For 10 crystals of space group P2_1/c, we calculated the minimum direct gap, density and volume per atom with PBE, running CP2K. Here is what came out. The mean atomic mass is given by the formula of each crystal and is not an output of the calculations.

```
crystal     minimum direct gap (eV)  density (g/cm³)  volume per atom (Å³)  mean atomic mass (u)
Pb2O3                          1.00            9.449                16.252                 92.48
ZrHfO4                         3.65            7.191                12.843                 55.62
Sr2ZnWO6                       3.35            6.672                12.953                 52.05
Sn2O3                          1.39            6.411                14.784                 57.08
ZrSe2                          0.72            5.725                24.091                 83.06
Ge2O3                          1.92            5.561                11.540                 38.65
SnPSe3                         1.41            4.691                27.373                 77.32
SnPS3                          1.81            3.385                24.120                 49.17
Rb2SrCaBr6                     4.42            3.368                38.362                 77.81
K3GaS3                         2.72            2.286                29.386                 40.46
```

On the whole, the volume per atom goes down as the density goes up, although some crystals may not fit the trend. The trend does not hold for Pb2O3 compared with Ge2O3. With 9.449 g/cm³ against 5.561 g/cm³, Pb2O3 has the higher density, but its volume per atom of 16.252 Å³ is larger than that of Ge2O3, which is 11.540 Å³. Why is Pb2O3 denser than Ge2O3 when it has more volume per atom? Its atoms are heavier, at 92.48 u on average compared with 38.65 u. Density is mean atomic mass over volume per atom, so the heavier atoms settle the matter. The volume per atom is largest for Rb2SrCaBr6 and smallest for Ge2O3, with values of 38.362 Å³ and 11.540 Å³. The volume per atom grows steadily along Ge2O3 11.540 Å³, Sn2O3 14.784 Å³, Pb2O3 16.252 Å³, where only one element moves down its group.